For 11 crystals of space group P4/mmm I computed the density of states near the Fermi level and formation energy with TPSS in VASP 6.6.1. The table gives the results.

| crystal | DOS within 0.2 eV of the Fermi level (states/eV per atom) | formation energy (eV/atom) |
|---|---|---|
| Li5ZrAs2N | 0.097 | -0.800 |
| CoNiSi2 | 0.505 | -0.437 |
| HfTaB2 | 0.316 | -0.567 |
| HfTa | 1.341 | 0.201 |
| HfTaGe2 | 0.489 | -0.255 |
| NbRu3Si2 | 0.527 | -0.588 |
| Mn2CoPd | 0.486 | -0.108 |
| Mn2CoPt | 0.471 | -0.207 |
| Ru3WSi2 | 0.369 | -0.505 |
| Nb2SiN | 0.614 | -0.150 |
| TiTa | 1.533 | 0.132 |

In general, where the formation energy is higher, the density of states near the Fermi level tends to be higher too. One exception is Mn2CoPt: its formation energy is higher than that of NbRu3Si2 (-0.207 eV/atom against -0.588 eV/atom), yet its density of states near the Fermi level is lower (0.471 states/eV per atom against 0.527 states/eV per atom). Of all entries, TiTa shows the highest density of states near the Fermi level, at 1.533 states/eV per atom, while the lowest density of states near the Fermi level belongs to Li5ZrAs2N, at 0.097 states/eV per atom.